The table below lists the bulk modulus and Poisson's ratio of 15 crystals of space group Cm that contain phosphorus. I calculate all values with PET-MAD-S 1.6 in UPET.

| crystal | bulk modulus (GPa) | Poisson's ratio |
|---|---|---|
| TaNb3AsP3 | 166.1 | 0.255 |
| TaNbAsP | 163.0 | 0.245 |
| Al2B4P5N | 154.2 | 0.205 |
| WMoAs2P2 | 151.9 | 0.218 |
| AlGa3PN3 | 151.9 | 0.268 |
| Ga5AsPN3 | 121.9 | 0.264 |
| In2BAsP2 | 79.7 | 0.272 |
| Al5Ga3As4P4 | 71.5 | 0.254 |
| Al4InSb2P3 | 63.0 | 0.269 |
| Ga2SnPbAs2P2 | 60.9 | 0.299 |
| Al3In2Sb2P3 | 60.6 | 0.280 |
| Al2In3Sb2P3 | 58.6 | 0.282 |
| AlIn5SbAs3P2 | 57.5 | 0.291 |
| Al3GaBi2SbP | 52.6 | 0.258 |
| Ag10P2S8ICl3 | 46.9 | 0.402 |

The Poisson's ratio is highest for Ag10P2S8ICl3, at 0.402, and lowest for Al2B4P5N, at 0.205. I see a tendency for the bulk modulus to be lower in crystals whose Poisson's ratio is higher. Against this tendency, In2BAsP2 has a higher Poisson's ratio than Al3GaBi2SbP (0.272 against 0.258) and yet a higher bulk modulus (79.7 GPa against 52.6 GPa). One more counterexample involves Al5Ga3As4P4 and AlGa3PN3. For Al5Ga3As4P4 the Poisson's ratio is 0.254, and for AlGa3PN3 it is 0.268, so AlGa3PN3 has the higher Poisson's ratio, but the bulk modulus of AlGa3PN3 (151.9 GPa) is higher than that of Al5Ga3As4P4 (71.5 GPa).